The table lists the formation energy, transverse speed of sound, Young's modulus and bulk modulus of 14 crystals that contain nitrogen. All values were calculated with PET-OMAD-S in UPET.

| crystal | formation energy (eV/atom) | transverse speed of sound (km/s) | Young's modulus (GPa) | bulk modulus (GPa) |
|---|---|---|---|---|
| BN (zinc blende) | -1.3894 | 9.8 | 773.06 | 363.7 |
| ZrTaNb2N4 (P-6m2) | -1.4761 | 4.0 | 395.62 | 281.0 |
| ZrNbN2 (Pmm2) | -1.4732 | 4.5 | 391.90 | 262.0 |
| Ta2VCN2 (Pm) | -0.8616 | 3.6 | 385.50 | 277.7 |
| Al3InN4 (I4/mmm) | -0.8225 | 5.3 | 379.03 | 230.2 |
| Sc8AlInN10 (P2/m) | -1.7639 | 5.4 | 342.04 | 196.1 |
| LuScInN3 (Imm2) | -1.1519 | 3.7 | 296.26 | 194.7 |
| Sc3Ga2InN6 (C2/c) | -1.0272 | 4.3 | 284.17 | 204.7 |
| Zr2AlWN4 (Cm) | -1.0912 | 3.5 | 277.04 | 241.9 |
| TiMoN (P2_1/c) | -1.0061 | 3.5 | 238.44 | 213.9 |
| ScAlN2 (C2/m) | -1.6332 | 4.8 | 213.26 | 179.8 |
| ZnGa2SnN4 (Pm) | -0.3005 | 3.5 | 203.98 | 157.2 |
| GaInN2 (Pmc2_1) | -0.2860 | 3.3 | 186.16 | 152.5 |
| Pt2BrN (P-4m2) | 0.4387 | 1.5 | 74.69 | 121.7 |

Of all entries, BN shows the highest transverse speed of sound (9.8 km/s). The lowest transverse speed of sound belongs to Pt2BrN (1.5 km/s). A higher formation energy usually goes with a lower transverse speed of sound here. This is a tendency, not a strict rule. Compare Al3InN4 with LuScInN3. The formation energy of Al3InN4 is higher, at -0.8225 eV/atom versus -1.1519 eV/atom. Its transverse speed of sound, at 5.3 km/s versus 3.7 km/s, is higher all the same.